### Table of Fermi velocity, density of states near the Fermi level, product of resistivity and mean free path and Drude plasma energy for elemental crystals

The table below lists the Fermi velocity, density of states near the Fermi level, product of resistivity and mean free path and Drude plasma energy of 11 elemental crystals. All values were calculated with PBE in FLEUR. The crystal structures were relaxed beforehand with PBEsol, a different method from the one used for the values here.

```
crystal	structure	mean Fermi velocity (×10⁵ m/s)	DOS within 0.2 eV of the Fermi level (states/eV per atom)	resistivity × mean free path (×10⁻¹⁶ Ω m²)	Drude plasma energy (eV)
Rb	bcc	7.3	0.9	24.7	3.81
K	fcc	8.0	0.8	21.8	4.22
Y	fcc	3.7	1.5	10.3	4.38
Hf	fcc	4.8	1.4	5.9	6.57
Li	fcc	8.0	0.5	9.4	6.64
Hf	bcc	4.1	1.8	5.3	6.69
Li	bcc	8.4	0.5	9.4	6.72
Co	fcc	3.8	1.1	4.4	7.58
Re	hcp	5.2	0.8	5.8	7.74
Pt	fcc	4.3	1.8	3.5	8.91
Ag	fcc	14.2	0.3	8.3	9.24
```

The largest product of resistivity and mean free path in the table belongs to Rb (24.7 ×10⁻¹⁶ Ω m²). The smallest product of resistivity and mean free path belongs to Pt (3.5 ×10⁻¹⁶ Ω m²). Broadly, the Drude plasma energy moves against the product of resistivity and mean free path: a larger product of resistivity and mean free path mostly goes with a lower Drude plasma energy. One exception is Ag. Its product of resistivity and mean free path is larger than that of Hf (bcc) (8.3 ×10⁻¹⁶ Ω m² against 5.3 ×10⁻¹⁶ Ω m²), yet its Drude plasma energy is higher (9.24 eV against 6.69 eV).